**Calculated values of maximum atomic spin moment and gap between filled and empty levels for point defects in crystals that contain nitrogen**

For 15 point defects in crystals that contain nitrogen, I calculated the maximum atomic spin moment and gap between filled and empty levels with LDA as implemented in Quantum ESPRESSO. The results are collected in the following table. Before these calculations, I relaxed all structures with PBEsol.

```
crystal     crystal structure                                                                             defect  max. spin moment of an atom (μB)  gap between filled and empty levels (eV)
Al2B3N5                   R3m                                          B vacancy (site 3 of 3), cell of 39 atoms                             0.201                                       0.0
La3Al3N2O6                 Cm                                         Al vacancy (4-fold site), cell of 27 atoms                             0.784                                       0.0
ScIn3N4                  P3m1                                                          C-doped, cell of 32 atoms                             0.426                                       0.0
Hf3Si3N8                   R3                                                         In-doped, cell of 28 atoms                             0.333                                       0.1
ScInN2                  P-3m1                                         Sc vacancy (site 1 of 2), cell of 35 atoms                             0.167                                       0.0
Si3Ge3N8                   Cc                                                          C-doped, cell of 28 atoms                             0.389                                       0.4
Si4SeN4O                   Cm                                                   N interstitial, cell of 31 atoms                             0.507                                       0.7
Si5GeN8                   I-4                                         Si vacancy (site 2 of 2), cell of 27 atoms                             0.398                                       0.0
AlBN2                    P3m1  N vacancy (next to 1 B), −1% biaxial strain in the (0001) plane, cell of 35 atoms                             0.154                                       0.3
Na3NO3                   I4cm                                                                            8.33% F                             0.278                                       0.5
Si3N4                   I-43d                                                                            6.25% C                             0.357                                       0.5
LiNO3                    R-3c                                                        N vacancy, cell of 39 atoms                             0.277                                       0.9
BN                     Cmc2_1               B vacancy, +1% biaxial strain in the (11-20) plane, cell of 31 atoms                             0.341                                       0.0
Sr2BBrN2                 R-3m                                                       Sr vacancy, cell of 23 atoms                             0.202                                       0.2
Al5GaN6                  P31m                                          N vacancy (site 3 of 3), cell of 35 atoms                             0.068                                       0.0
```

The gap between filled and empty levels and the maximum atomic spin moment do not appear to be related in any clear way here. The smallest maximum atomic spin moment in this set is that of the N vacancy in Al5GaN6 (0.068 μB), and the largest is that of the Al vacancy in La3Al3N2O6 (0.784 μB).